Calculated values of outward shift of the neighbours and maximum shift of a host atom across gallium vacancies in crystals that contain arsenic

For 12 gallium vacancies in crystals that contain arsenic, we calculated the outward shift of the neighbours and maximum shift of a host atom with PET-OMat-S+D3(BJ), using UPET 0.3.1, and the results are collected in the table below.

| crystal | crystal structure | defect | mean outward shift of neighbours (Å) | max. shift of a host atom (Å) |
|---|---|---|---|---|
| Ga2In3As2P3 | R3m | Ga vacancy (next to 3 As and 1 P), cell of 29 atoms | −0.2 | 0.259 |
| Al5Ga3Sb4As4 | P3m1 | Ga vacancy (site 3 of 3), cell of 47 atoms | −0.3 | 0.752 |
| Ga5SbAsP3 | R3m | Ga vacancy (site 5 of 5), cell of 29 atoms | −0.5 | 2.083 |
| Al2Ga3As5 | R3m | Ga vacancy (site 3 of 3), cell of 39 atoms | −0.2 | 0.360 |
| Ga2AsP | P3m1 | Ga vacancy (next to 1 As and 3 P), cell of 35 atoms | −0.2 | 0.388 |
| Ga3InAs4 | Amm2 | Ga vacancy (site 2 of 2), cell of 31 atoms | −0.3 | 0.301 |
| AlGa5As6 | P3m1 | Ga vacancy (site 1 of 5), cell of 47 atoms | −0.2 | 0.381 |
| Ga5As4P | R3m | Ga vacancy (site 2 of 5), cell of 29 atoms | −0.3 | 0.349 |
| AlGa4As5 | R3m | Ga vacancy (site 1 of 4), cell of 29 atoms | −0.3 | 0.345 |
| Ga3As2P | P3m1 | Ga vacancy (next to 1 As and 3 P), +0.5% biaxial strain in the (0001) plane, cell of 23 atoms | −0.1 | 0.411 |
| GaAlAs2 | Cm | Ga vacancy (site 2 of 3), cell of 35 atoms | −0.3 | 0.301 |
| Al3Ga2As2P3 | Cm | Ga vacancy (next to 2 As and 2 P), cell of 29 atoms | −0.2 | 0.308 |

Sorting the crystals by maximum shift of a host atom brings no visible order to their outward shift of the neighbours. Among these crystals, the Ga vacancy in Ga5SbAsP3 has the largest maximum shift of a host atom at 2.083 Å, while the Ga vacancy in Ga2In3As2P3 has the smallest at 0.259 Å.